### Reading a table of films with (100) faces: surface energy and work function

We begin with a table of 19 films with (100) faces, giving the surface energy and work function of each as calculated with PBEsol in the unnamed program.

\begin{tabular}{lrrrr}
\hline
crystal & crystal structure & film & surface energy (J/m²) & work function (eV) \\
\hline
CoNiB2(100) & Pmn2\_1 & 7.4 Å & 3.2 & 5.36 \\
TiZnTe4(100) & P2/m & 17.7 Å & 0.1 & 5.08 \\
AgAu3(100) & I4/mmm & 6.1 Å & 1.2 & 5.02 \\
RhP2(100) & P2\_1/c & 5.3 Å & 1.3 & 4.99 \\
NiPtGe(100) & Pmmn & 4.2 Å & 1.6 & 4.92 \\
ThSb2(100) & P4/nmm & 8.7 Å & 1.1 & 4.84 \\
TaNbP2(100) & Imm2 & 9.9 Å & 3.0 & 4.66 \\
MgNb2S4(100) & Pnnm & 14.3 Å & 1.7 & 4.64 \\
AlSb(100) & Cmcm & 8.2 Å & 0.6 & 4.59 \\
YRu2Si2(100) & I4/mmm & 4.1 Å & 2.4 & 4.44 \\
NbAl3(100) & I4/mmm & 7.7 Å & 2.2 & 4.37 \\
SrCu2O3(100) & Cmmm & 9.8 Å & 1.0 & 4.31 \\
ZrAl3(100) & I4/mmm & 4.0 Å & 1.9 & 4.01 \\
Nb8In(100) & I4/mmm & 14.7 Å & 2.7 & 3.98 \\
SnSb(100) & I-4m2 & 5.9 Å & 0.3 & 3.90 \\
ThGaSi(100) & I-4m2 & 8.3 Å & 1.4 & 3.89 \\
Fe2B(100) & I4/mcm & 5.0 Å & 3.7 & 3.68 \\
YScSb(100) & P4/nmm & 8.6 Å & 1.3 & 3.51 \\
CaNiGe(100) & P4/nmm & 6.2 Å & 1.0 & 3.22 \\
\hline
\end{tabular}

Setting the work function against the surface energy, we find no consistent pattern in these crystals. TaNbP2(100) and AlSb(100) have almost the same work function, 4.66 eV and 4.59 eV, but clearly different surface energies: 3.0 J/m² and 0.6 J/m².